For 11 crystals of space group R-3m, we calculated the minimum direct gap, mean nearest-neighbour distance and density with r2SCAN, using the unnamed plane-wave code, and collect the results here.

\begin{tabular}{lrrr}
\hline
crystal & minimum direct gap (eV) & mean nearest-neighbour distance (Å) & density (g/cm³) \\
\hline
Mg3ZnSi2O8 & 4.56 & 1.778 & 4.06 \\
SiGe5N8 & 2.71 & 1.904 & 6.21 \\
ScAuO2 & 2.28 & 2.063 & 8.24 \\
InAgO2 & 1.51 & 2.108 & 7.17 \\
LuSiO & 1.28 & 2.261 & 7.48 \\
NaLuO2 & 4.42 & 2.299 & 7.31 \\
SiGe & 0.82 & 2.394 & 3.91 \\
Mg2ZnCd4S7 & 1.07 & 2.648 & 4.93 \\
KInSe2 & 1.85 & 2.918 & 4.73 \\
Pb4TeS3 & 0.80 & 3.030 & 7.66 \\
SnPb6Te7 & 0.90 & 3.250 & 7.75 \\
\hline
\end{tabular}

On the whole, entries whose mean nearest-neighbour distance is larger show a smaller minimum direct gap. Despite a mean nearest-neighbour distance of 2.299 Å, larger than the 2.063 Å of ScAuO2, NaLuO2 has a minimum direct gap of 4.42 eV, which is larger than the 2.28 eV of ScAuO2.

For LuSiO and NaLuO2, the mean nearest-neighbour distance barely differs (2.261 Å, 2.299 Å), while the minimum direct gap does (1.28 eV, 4.42 eV). The largest mean nearest-neighbour distance in the table belongs to SnPb6Te7 (3.250 Å), the smallest to Mg3ZnSi2O8 (1.778 Å).